**Formation energy, bulk modulus, volume per atom and Young's modulus of crystals that contain magnesium from calculation**

For this numerical experiment the formation energy, bulk modulus, volume per atom and Young's modulus of 11 crystals that contain magnesium were calculated with SevenNet-l3i5, using SevenNet 0.13.0, and the results are collected in the following table.

| crystal | structure | formation energy (eV/atom) | bulk modulus (GPa) | volume per atom (Å³) | Young's modulus (GPa) |
|---|---|---|---|---|---|
| MgAl2O4 | spinel | −2.983 | 182.26 | 9.742 | 242 |
| Mg2Zn2SiGeO8 | Imm2 | −2.117 | 171.15 | 10.251 | 205 |
| MgSb2O6 | C2/m | −1.576 | 95.06 | 12.884 | 106 |
| MgSi2SnO7 | C2 | −2.463 | 149.70 | 11.638 | 168 |
| MgZn2Al2Si3N8 | Pm | −0.945 | 180.03 | 10.702 | 249 |
| MgZnPI | Pc | −0.563 | 27.76 | 28.281 | 31 |
| Mg3Al2Si3N8 | Pm | −1.121 | 170.56 | 10.846 | 237 |
| MgZnSnO4 | Imma | −1.826 | 139.45 | 11.855 | 138 |
| MgZnGe2O6 | R3 | −1.841 | 160.81 | 10.224 | 185 |
| MgZn7Cd2Te10 | Pm | −0.510 | 40.38 | 31.369 | 44 |
| NaNdMgHg | F-43m | −0.137 | 37.33 | 27.143 | 11 |

On the whole, the formation energy is higher where the volume per atom is larger, even if not every pair of crystals follows this pattern. Not all crystals follow the trend, as MgZnSnO4 and MgZn2Al2Si3N8 show. The volume per atom is larger for MgZnSnO4 (11.855 Å³ versus 10.702 Å³), but the formation energy of MgZnSnO4, −1.826 eV/atom, is lower than that of MgZn2Al2Si3N8, −0.945 eV/atom. Another exception is found when MgSi2SnO7 is compared with MgZnGe2O6. With 11.638 Å³ against 10.224 Å³, MgSi2SnO7 has the larger volume per atom of the two, yet its formation energy is lower, namely −2.463 eV/atom as opposed to −1.841 eV/atom for MgZnGe2O6. At the upper end of the formation energy values stands NaNdMgHg with −0.137 eV/atom, and at the lower end stands MgAl2O4 with −2.983 eV/atom. The mean formation energy amounts to −2.134 eV/atom among the 6 crystals that contain oxygen and to −0.655 eV/atom among the remaining ones.